### Minimum direct gaps in a set of crystals of space group P3m1

Listed below are 10 crystals of space group P3m1 together with their minimum direct gaps, as obtained from calculations with PBE+D4 in CP2K. The geometries were not optimized with the present method. They had been relaxed with PBEsol in advance. Unlike the other columns, the mean atomic mass is derived from the formula alone and not from the calculations.

| crystal | minimum direct gap (eV) | mean atomic mass (u) |
|---|---|---|
| GaAl3N4 | 3.4 | 25.8 |
| SiC | 3.0 | 20.0 |
| KLuZnH6 | 1.6 | 31.7 |
| Ga3AlN4 | 2.3 | 36.5 |
| ZnHgS2 | 0.3 | 82.5 |
| MgZnCd2S4 | 1.6 | 55.3 |
| MgZnCd2Se4 | 1.0 | 78.8 |
| GaAlN2 | 2.9 | 31.2 |
| Mg3Te2S | 1.5 | 60.0 |
| Ga2AsP | 0.9 | 61.3 |

The data suggest an inverse link between mean atomic mass and minimum direct gap, in the sense that a smaller minimum direct gap is mostly found together with a higher mean atomic mass. Against this tendency, GaAl3N4 has a higher mean atomic mass than SiC (25.8 u and 20.0 u) but a larger minimum direct gap (3.4 eV and 3.0 eV).

It should be kept in mind that not every crystal considered here is known to be synthesisable. Some exist only as calculated structures.